Using MACE with MACE-MPA-0, the defect formation energy and maximum shift of a host atom were calculated for 14 point defects in crystals that contain tin, and the table below presents them side by side.

```
crystal,crystal structure,defect,defect formation energy (eV),max. shift of a host atom (Å)
Si5GeSn2,R3m,"Si-on-Ge antisite, cell of 32 atoms",0.04,0.035
Si3Ge6Sn,R3m,"O interstitial, cell of 31 atoms",-2.29,0.507
AuSn4,C2/c,"Sn interstitial, cell of 31 atoms",1.34,2.152
SiSn,R3m,"O interstitial, cell of 31 atoms",-3.69,0.421
SnPbSeS,R3m,"Sn-on-Se antisite, cell of 28 atoms",1.90,0.105
Si4Ge3Sn,P3m1,"Ge interstitial, cell of 33 atoms",1.96,1.619
Si3Sn,R3m,"Sn vacancy, cell of 27 atoms",2.23,0.647
SnO2,P4_2/mnm,"O interstitial, cell of 25 atoms",2.33,0.726
Si5SnC6,P31m,"H interstitial, cell of 37 atoms",1.52,0.631
Sn3N4,P6_3/m,"Li interstitial, cell of 29 atoms",-0.96,0.505
TiCo2Sn,Heusler,"Sn-on-Co antisite, cell of 32 atoms",3.57,0.156
Si6Ge3Sn2C,P1,"C-on-Ge antisite (next to 1 C), cell of 36 atoms",2.05,0.481
In2Ag4SnSb,Pmm2,"Ag-on-Sn antisite, cell of 32 atoms",-0.04,0.710
Si2GeSn,P3m1,"Sn vacancy, cell of 35 atoms",1.98,0.669
```

The defect formation energy does not appear to follow the maximum shift of a host atom in any clear way for these crystals. Of all the crystals in the table, the Sn interstitial in AuSn4 has the largest maximum shift of a host atom, at 2.152 Å, whereas the Si-on-Ge antisite in Si5GeSn2 has the smallest maximum shift of a host atom, at 0.035 Å. Throughout, the defects carry no charge, and their energies assume that atoms are exchanged with the pure elements.